For 17 crystals that contain copper we tabulate the longitudinal speed of sound and volume per atom. These are computed results, obtained with r2SCAN using the unnamed plane-wave code.

| crystal | longitudinal speed of sound (km/s) | volume per atom (Å³) |
|---|---|---|
| Cu2HgSiTe4 (I-42m) | 3.7 | 28.0 |
| FeCu3Se2S2 (P-42m) | 3.7 | 19.9 |
| BaSrCu2Ge6 (Amm2) | 4.3 | 20.6 |
| AlInCu2Se4 (I-4) | 4.4 | 23.1 |
| NaCu2 (cubic Laves) | 4.7 | 15.2 |
| Al2CuPt (P3m1) | 4.7 | 14.4 |
| TiTaCu2 (Pmmm) | 4.8 | 14.4 |
| CuInS2 (I-42d) | 4.8 | 21.2 |
| CuIr (WC type) | 4.9 | 13.2 |
| CaCu5 (P6/mmm) | 4.9 | 14.7 |
| CuPtIrRu (P4mm) | 5.2 | 13.7 |
| Cu3N (ReO3 type) | 5.4 | 13.6 |
| BeCu3S4 (P-43m) | 5.8 | 16.5 |
| Ni7Cu (Fm-3m) | 6.1 | 10.6 |
| Al2CoCu (Heusler) | 6.6 | 12.0 |
| Al3Cu (P4/mmm) | 6.7 | 14.6 |
| ScAlCu2O4 (P-3m1) | 7.1 | 11.3 |

Although CaCu5 and Al3Cu are almost matched in volume per atom (14.7 Å³ versus 14.6 Å³), they are well apart in longitudinal speed of sound (4.9 km/s versus 6.7 km/s). There is a tendency, rather than a strict rule, for a larger volume per atom to accompany a lower longitudinal speed of sound. One case running against this is Al3Cu, whose volume per atom (14.6 Å³) exceeds that of CuIr (13.2 Å³) while its longitudinal speed of sound (6.7 km/s) is higher than that of CuIr (4.9 km/s).